The following table gives the calculated band gap, density and mean nearest-neighbour distance of 19 crystals that contain sulfur. The calculations were carried out with PBE in VASP. The mean atomic mass is included for comparison. It is obtained from the formula rather than from the calculations. It is known that PBE usually overestimates volumes slightly. The densities are correspondingly slightly too low.

```
crystal        structure  band gap (eV)  mean atomic mass (u)  density (g/cm³)  mean nearest-neighbour distance (Å)
ZnHg2PbTe2S2        P3m1           0.00                   124              6.5                                 2.67
Ge2Bi2Te4S            Cm           0.26                   123              6.3                                 2.79
HfPbSb2S2           P4mm           0.00                   116              7.7                                 2.72
PdPt2S3           Cmc2_1           0.00                    99              8.9                                 2.32
ZnCd2Te2S           P3m1           0.00                    96              5.2                                 2.66
Cd3TeSeS              Cc           0.54                    96              5.2                                 2.64
Ge4Te3S            Pm-3m           0.00                    88              5.7                                 2.95
NbSnPb2S6         P4/mmm           0.00                    82              5.5                                 2.61
Ag2As2Te2SeS3         Cm           0.00                    80              4.5                                 2.46
GaIn2BiS6             R3           1.12                    70              5.0                                 2.55
La2SnS2N2          P-6m2           0.00                    70              5.5                                 2.53
CuSbS2              R-3m           0.00                    62              5.4                                 2.63
Zn2CdS3             Imm2           1.54                    57              4.3                                 2.39
NiRh2S4           spinel           0.00                    56              5.7                                 2.25
CaZr2SnS6         P4/mmm           0.48                    53              3.6                                 2.69
ZnCr4CdS8          F-43m           0.34                    46              4.0                                 2.40
MnCr2S4           spinel           0.37                    41              3.7                                 2.39
Mg2SeS            Pmn2_1           2.64                    40              2.7                                 2.50
MgS             wurtzite           3.39                    28              2.0                                 2.46
```

Of all entries, the density of PdPt2S3 is the highest, with 8.9 g/cm³. The density of MgS is the lowest, with 2.0 g/cm³. A tendency is seen for the density to increase with the mean atomic mass: crystals with a higher mean atomic mass mostly show a higher density. Comparison of ZnCd2Te2S with NiRh2S4 shows a departure from this pattern. The mean atomic mass of ZnCd2Te2S is higher (96 u compared with 56 u), whereas its density is lower (5.2 g/cm³ compared with 5.7 g/cm³). The lower density of ZnCd2Te2S, whose atoms are the heavier, is explained by the volume per atom. For ZnCd2Te2S it amounts to 30.69 Å³, whereas for NiRh2S4 it is 16.40 Å³. A further exception is provided by Cd3TeSeS and La2SnS2N2. The higher mean atomic mass is found for Cd3TeSeS (96 u against 70 u), yet its density of 5.2 g/cm³ is lower than the 5.5 g/cm³ obtained for La2SnS2N2. The atoms of Cd3TeSeS occupy more volume than those of La2SnS2N2, with 30.46 Å³ per atom compared with 20.89 Å³. This is sufficient to make Cd3TeSeS the less dense of the two, even though its atoms are heavier.